The change in volume per atom and distance to the site's neighbours below are computed values. We got them with PBEsol in VASP, for 16 point defects in crystals that contain oxygen.

```
crystal	crystal structure	defect	change in volume (%)	mean distance to neighbours (Å)
Ba2CaWO6	I4/m	La-doped, cell of 30 atoms	-1.07	2.8998
ScInO3	R-3	25% Sn	1.86	2.1986
BaCuO2	Cmcm	25% N	1.58	1.8226
La2O3	P-3m1	N-doped, −1% biaxial strain in the (0001) plane, cell of 30 atoms	0.47	2.7223
Rh2O3	R-3c	4.17% N	-0.15	1.9784
LiCoO2	R-3m	Cd-doped, cell of 28 atoms	6.80	2.2100
MgZnO2	P3m1	Fe-doped, cell of 32 atoms	0.32	1.9700
ZnO	wurtzite	25% Te	9.35	2.6619
IrO2	rutile	25% Ga, +0.75% biaxial strain in the (001) plane	-1.13	1.9834
CdO	wurtzite	La-doped, cell of 36 atoms	0.78	2.2933
SiO2	Ima2	4.17% N	0.43	1.6972
SnSiO4	Cmmm	25% F, +1% biaxial strain in the (001) plane	9.55	1.9633
HfZn2SnO6	R3	12.5% Au	1.44	2.1997
SiGeN2O	P2_1	8.33% S	2.79	2.2944
Ga3InO6	R3	Mg-doped, cell of 40 atoms	0.65	2.0943
AgReO4	I4_1/a	W-doped, cell of 24 atoms	-2.85	1.8081
```

The change in volume per atom runs from -2.85 % for W-doped AgReO4 up to 9.55 % for SnSiO4 with 25% F. Sort by the distance to the site's neighbours and look at the change in volume per atom. It jumps around. No clear relation. The distance to the site's neighbours of Fe-doped MgZnO2 is 1.9700 Å. For SnSiO4 with 25% F it's 1.9633 Å. Almost the same. But the change in volume per atom is 0.32 % for one and 9.55 % for the other.